Calculated quantities: band gap on the k-point mesh and maximum atomic spin moment. Set: 11 crystals that contain tantalum. Method: r2SCAN. Program: VASP. The crystal structures were relaxed beforehand with PBE+U. A gap below 0.1 eV counts as zero. The mean atomic mass follows from the chemical formula and is therefore not an output of the calculations.

```
crystal      structure  gap on the k-point mesh (eV)  max. spin moment of an atom (μB)  mean atomic mass (u)
Li2TaNi3O8        R-3m                          0.00                               1.0                    36
TaNi3Ag2O8        R-3m                          0.00                               1.3                    50
TaCrAgO5          C2/c                          0.71                               1.8                    53
Sr5TaCo2O10         P1                          0.00                               2.5                    50
Ca2Ta2V2O9       P-3c1                          1.87                               2.6                    46
RbTaMn3O9        P-6c2                          0.41                               2.9                    41
SrTa2Cr2O9        Aea2                          1.25                               2.9                    50
RbTaFe2O6         Imm2                          2.14                               4.0                    47
Ta2Mn2Ni2O9      P-3c1                          1.66                               4.5                    49
Ta2Mn2Co2O9      P-3c1                          1.45                               4.5                    49
TaMnAgO4        P4_322                          1.75                               4.5                    58
```

The data show a tendency for a larger band gap on the k-point mesh to go with a larger maximum atomic spin moment. Ca2Ta2V2O9 and Ta2Mn2Co2O9 deviate from this tendency. Ca2Ta2V2O9 has the larger band gap on the k-point mesh of the two (1.87 eV against 1.45 eV), yet its maximum atomic spin moment is smaller than that of Ta2Mn2Co2O9 (2.6 μB against 4.5 μB). For the subset of 4 crystals that contain manganese, the average maximum atomic spin moment is 4.1 μB. The complementary subset averages 2.3 μB.